# Table of lattice parameter b and mean nearest-neighbour distance: crystals of space group Pm that contain phosphorus

Below are lattice parameter b and mean nearest-neighbour distance for 14 crystals of space group Pm that contain phosphorus. The values come from MACE-MPA-0 calculations run in MACE 0.3.16.

<table>
<tr><th>crystal</th><th>b (Å)</th><th>mean nearest-neighbour distance (Å)</th></tr>
<tr><td>TaNb3P4</td><td>3.3418</td><td>2.438</td></tr>
<tr><td>Al3InSb2P2</td><td>4.1173</td><td>2.490</td></tr>
<tr><td>AlIn7AsP7</td><td>4.1980</td><td>2.537</td></tr>
<tr><td>Al3GaInAs2P3</td><td>4.0107</td><td>2.431</td></tr>
<tr><td>Ga10SbAsP8</td><td>3.9482</td><td>2.397</td></tr>
<tr><td>TaNb2PO10</td><td>3.8319</td><td>1.774</td></tr>
<tr><td>Mn3Co4WP4</td><td>3.5656</td><td>2.251</td></tr>
<tr><td>AlGa2BP3N</td><td>3.5003</td><td>1.990</td></tr>
<tr><td>Al2GaBP4</td><td>3.7351</td><td>2.208</td></tr>
<tr><td>Ga3InSbAs2P</td><td>4.1557</td><td>2.507</td></tr>
<tr><td>Al2GaInP4</td><td>3.9755</td><td>2.405</td></tr>
<tr><td>GaInAsP</td><td>4.1232</td><td>2.497</td></tr>
<tr><td>Al3InAs3P</td><td>4.0668</td><td>2.456</td></tr>
<tr><td>Al2In2AsP3</td><td>4.0851</td><td>2.451</td></tr>
</table>

The mean nearest-neighbour distance ranges from 1.774 Å for TaNb2PO10 to 2.537 Å for AlIn7AsP7. Sorting by lattice parameter b brings out a trend. A larger lattice parameter b generally means a larger mean nearest-neighbour distance. TaNb2PO10 and TaNb3P4 go against this. TaNb2PO10 has the larger lattice parameter b (3.8319 Å against 3.3418 Å), yet its mean nearest-neighbour distance is smaller: 1.774 Å against 2.438 Å.